## Formation energy and minimum direct gap across crystals that contain silicon

SIESTA calculations with WC gave the formation energy and minimum direct gap of the 15 crystals that contain silicon set out in the table.

| crystal | formation energy (eV/atom) | minimum direct gap (eV) |
|---|---|---|
| ZrHf2SiO8 (Pm) | -3.41 | 2.6 |
| ZnCu2SiS4 (I-4) | -0.66 | 1.8 |
| Sr2SiO4 (I4/mmm) | -3.07 | 4.7 |
| Y2Si3N4O3 (P-42_1m) | -2.32 | 3.4 |
| ZnSiS3 (R3c) | -0.65 | 0.7 |
| Si5GeN8 (F-43m) | -1.15 | 3.4 |
| SiGe (R-3m) | 0.02 | 0.4 |
| Al2SiGeO7 (Cm) | -2.70 | 3.4 |
| Si3As4 (P-43m) | -0.02 | 0.6 |
| Si7Ge (R-3m) | 0.01 | 1.0 |
| HfSiO4 (I-4m2) | -3.03 | 4.0 |
| Hf2SiGeO8 (I-4) | -2.97 | 4.4 |
| HfSiC2 (P3m1) | -0.10 | 1.3 |
| Si2GeSnO8 (Cmm2) | -2.18 | 1.9 |
| Ge2SiN4 (R3m) | -0.55 | 1.7 |

The highest formation energy in the table belongs to SiGe (0.02 eV/atom), and the lowest to ZrHf2SiO8 (-3.41 eV/atom). Minimum direct gap and formation energy broadly run against each other here: a larger minimum direct gap usually comes with a lower formation energy. Hf2SiGeO8 goes against this: its minimum direct gap is larger than that of ZrHf2SiO8 (4.4 eV against 2.6 eV), yet its formation energy is higher (-2.97 eV/atom against -3.41 eV/atom). Another pair that goes against the trend is HfSiC2 and ZnSiS3. The minimum direct gap of HfSiC2 is larger (1.3 eV vs 0.7 eV), but its formation energy of -0.10 eV/atom is higher than the -0.65 eV/atom of ZnSiS3. Taking only the 7 crystals that contain oxygen gives a mean formation energy of -2.81 eV/atom. The rest of the table gives -0.39 eV/atom.